Crystals of space group I4_1/a: calculated density and mean nearest-neighbour distance

The table lists the density and mean nearest-neighbour distance of 9 crystals of space group I4_1/a, calculated with PET-OMAD-S in UPET.

| crystal | density (g/cm³) | mean nearest-neighbour distance (Å) |
|---|---|---|
| YVO4 | 4.86 | 1.82 |
| AgTcO4 | 5.69 | 1.85 |
| LaVO4 | 5.18 | 1.85 |
| ScVO4 | 4.31 | 1.80 |
| HfTiO4 | 7.70 | 1.89 |
| HfSnSe4 | 7.12 | 2.63 |
| LaAsO4 | 5.66 | 1.86 |
| VAlO4 | 3.86 | 1.74 |
| WAsO4 | 7.98 | 1.93 |

In this set, VAlO4 has the smallest mean nearest-neighbour distance, 1.74 Å, and HfSnSe4 the largest, 2.63 Å. As a tendency, the mean nearest-neighbour distance is larger for the crystals with a higher density. The tendency fails for AgTcO4 and LaAsO4. Although AgTcO4 has the higher density, 5.69 g/cm³ against 5.66 g/cm³, its mean nearest-neighbour distance of 1.85 Å is smaller than the 1.86 Å of LaAsO4. The mean nearest-neighbour distance increases steadily down the group in the series ScVO4 1.80 Å, YVO4 1.82 Å, LaVO4 1.85 Å.